Table of band gaps for crystals of space group C2/c

We ran r2SCAN calculations in Quantum ESPRESSO 7.5 for 6 crystals of space group C2/c. The table shows the resulting band gaps. We did not relax the structures again here. They had already been relaxed with PBEsol. The column for mean atomic mass comes from the formula alone.

```
crystal  mean atomic mass (u)  band gap (eV)
Li2CO3                     12            5.8
LaNbO4                     49            4.1
NaVO3                      24            3.6
BaS2                       67            1.8
Li2CS3                     20            1.8
VPO5                       23            1.6
```

Li2CO3 has the largest band gap here (5.8 eV). VPO5 has the smallest (1.6 eV). Knowing the mean atomic mass tells little about the band gap here.